Crystals of space group Amm2: minimum direct gaps

I calculated the minimum direct gaps of 10 crystals of space group Amm2 with PBE, using VASP 6.6.1, and the table lists the results. Before these calculations I relaxed the crystal structures with a different method, PBEsol. I did not calculate the mean atomic mass: it follows from the formula alone.

| crystal | minimum direct gap (eV) | mean atomic mass (u) |
|---|---|---|
| Na2LiS3 | 1.6 | 24.8 |
| Sr3ZnHF7 | 2.9 | 38.5 |
| BaSr3HF7 | 4.8 | 44.5 |
| Sr2ZrSnO6 | 3.1 | 48.1 |
| Sr2HfTiO6 | 3.0 | 49.8 |
| Zr2HfTiS8 | 1.1 | 55.4 |
| Sr2ZrPbO6 | 1.4 | 57.0 |
| NbPb2SbO6 | 2.1 | 72.5 |
| Zr2HfTiSe8 | 0.6 | 86.7 |
| ZrHf3Se8 | 0.3 | 104.9 |

I see a general tendency for the minimum direct gap to be smaller in crystals whose mean atomic mass is higher. The minimum direct gap of Sr2ZrSnO6 is larger than that of Na2LiS3 (3.1 eV against 1.6 eV), even though Sr2ZrSnO6 has the higher mean atomic mass (48.1 u against 24.8 u). Of the crystals listed, BaSr3HF7 has the largest minimum direct gap, 4.8 eV, and ZrHf3Se8 the smallest, 0.3 eV.